**Copper interstitials: maximum shift of a host atom and defect formation energy**

Each row is one of 8 copper interstitials. The columns give the maximum shift of a host atom and defect formation energy. These were calculated in UPET with PET-OMat-S.

\begin{tabular}{lrrrr}
\hline
crystal & crystal structure & defect & max. shift of a host atom (Å) & defect formation energy (eV) \\
\hline
CaF2 & I4/mmm & Cu interstitial, +1\% biaxial strain in the (001) plane, cell of 25 atoms & 0.1 & 5.13 \\
GaN & wurtzite & Cu interstitial, cell of 37 atoms & 0.1 & 4.59 \\
AlIn3O6 & R3 & Cu interstitial, cell of 41 atoms & 0.3 & 3.36 \\
Ge & P6\_3/mmc & Cu interstitial, cell of 49 atoms & 0.0 & 1.47 \\
SiGe3 & P3m1 & Cu interstitial, cell of 37 atoms & 0.1 & 1.35 \\
AlGaSbP & Pmm2 & Cu interstitial, cell of 33 atoms & 0.1 & 1.21 \\
RbKPt4Se6 & R3m & Cu interstitial, cell of 25 atoms & 0.3 & 1.02 \\
InAs & Imm2 & Cu interstitial, +2.25\% biaxial strain in the (110) plane, cell of 33 atoms & 0.1 & 0.89 \\
\hline
\end{tabular}

The defect formation energy ranges from 0.89 eV for the Cu interstitial in InAs to 5.13 eV for the Cu interstitial in CaF2. The defect formation energy varies without a clear pattern as the maximum shift of a host atom changes.